**Formation energies in a set of crystals that contain sulfur**

We consider 18 crystals that contain sulfur. Their formation energies were calculated with CP2K 2026.2 at the PBE level and are listed below. Unlike the other columns, the mean atomic mass is not calculated but taken from the formula.

```
crystal       structure  formation energy (eV/atom)  mean atomic mass (u)
CdGeCS             Pmm2                       0.297                  57.3
Ni2SbPS2           P2_1                      -0.288                  55.7
GaGeBiS4          I-4m2                      -0.215                  68.5
Co2SeS           P2_1/m                      -0.212                  57.2
ReMoTe2S2          Imm2                      -0.495                 100.2
Sn2Pb4TeSeS4       Amm2                      -0.470                 116.8
Au6TeSCl2            C2                       0.116                 141.2
Hf2TeS3            Ima2                      -1.475                  96.8
Cu2SeS3              Pm                      -0.109                  50.4
Hf3TiS8            Pmm2                      -1.468                  70.0
Sc3AlGa4S12          R3                      -1.053                  41.3
Hg4Sn2TeSeS4       Amm2                      -0.164                 114.5
Cd8Te3Se4S         P3m1                      -0.558                 101.9
GaAuS2             C2/m                      -0.163                  82.7
BaVS3          P6_3/mmc                      -1.439                  56.9
LuTiSO6            P312                      -2.116                  39.0
Ca2Hg2CS            P-6                      -0.108                  87.6
TaSbS8             P422                      -0.233                  55.9
```

For this set, the mean atomic mass and the formation energy appear to be unrelated. It should be kept in mind that such calculations do not establish whether every one of these crystals can be made. Some are known only on paper.